### Calculated minimum optical phonon frequency, density of states near the Fermi level and mean nearest-neighbour distance of crystals that contain vanadium

Calculations with HSE06 in the unnamed code gave the minimum optical phonon frequency, density of states near the Fermi level and mean nearest-neighbour distance of 7 crystals that contain vanadium, which are collected in this table.

| crystal | structure | min. optical phonon at Γ (cm⁻¹) | DOS within 0.2 eV of the Fermi level (states/eV per atom) | mean nearest-neighbour distance (Å) |
|---|---|---|---|---|
| VSi2 | Cmcm | 145 | 0.290 | 2.44 |
| TaV3C4 | Pm-3m | 205 | 0.406 | 2.11 |
| VSe | WC type | 318 | 0.607 | 2.48 |
| V2AlC | R-3m | 180 | 0.650 | 2.18 |
| VPt | Pmma | -43 | 0.746 | 2.65 |
| V7Cu | I4/mmm | 93 | 0.848 | 2.51 |
| NbV3 | P4/mmm | -34 | 1.364 | 2.65 |

The minimum optical phonon frequency ranged from -43 cm⁻¹ for VPt to 318 cm⁻¹ for VSe. Crystals with a higher minimum optical phonon frequency mostly had a smaller mean nearest-neighbour distance. One counterexample was VSe, whose minimum optical phonon frequency of 318 cm⁻¹ was higher than that of V2AlC, at 180 cm⁻¹. Its mean nearest-neighbour distance, 2.48 Å, was nevertheless larger than the 2.18 Å found for V2AlC. In the table of phonon frequencies, a negative value was used to record an imaginary frequency, which showed that the structure in this form was not stable.